### Point defects in crystals that contain phosphorus: defect formation energy and outward shift of the neighbours

The table lists 8 point defects in crystals that contain phosphorus with their defect formation energy and outward shift of the neighbours. Every value comes from my MACE-MPA-0 calculations in MACE.

| crystal | crystal structure | defect | defect formation energy (eV) | mean outward shift of neighbours (Å) |
|---|---|---|---|---|
| Al2GaAsP2 | Cm | P vacancy (site 2 of 4), cell of 23 atoms | 3.192 | -0.084 |
| Al5Sb2P3 | R3m | P vacancy (site 1 of 3), cell of 39 atoms | 2.875 | -0.425 |
| MoP | P6_3/mmc | Mo vacancy (site 1 of 2), cell of 31 atoms | 2.392 | -0.066 |
| InP | zinc blende | P-on-In antisite, cell of 32 atoms | 2.124 | -0.261 |
| AlP | NiAs type | Al vacancy, cell of 71 atoms | 1.208 | 0.111 |
| B2PN | P3m1 | B vacancy (4-fold site), cell of 35 atoms | 0.748 | 0.194 |
| Al4Sb2AsP | R3m | Sb-on-P antisite, cell of 32 atoms | 0.637 | 0.197 |
| AlGaIn2P4 | Pmm2 | In-on-Ga antisite, cell of 32 atoms | 0.390 | 0.136 |

Of all the crystals here, the P vacancy in Al2GaAsP2 has the highest defect formation energy, 3.192 eV, and the In-on-Ga antisite in AlGaIn2P4 the lowest defect formation energy, 0.390 eV. There is a loose tendency for crystals with a larger outward shift of the neighbours to have a lower defect formation energy. One case that goes against this is the P vacancy in Al2GaAsP2 and the P vacancy in Al5Sb2P3: the P vacancy in Al2GaAsP2 has the larger outward shift of the neighbours of the two (-0.084 Å against -0.425 Å), yet its defect formation energy of 3.192 eV is higher than the 2.875 eV of the P vacancy in Al5Sb2P3.

The defects are neutral, and their energies are for atoms exchanged with the pure elements.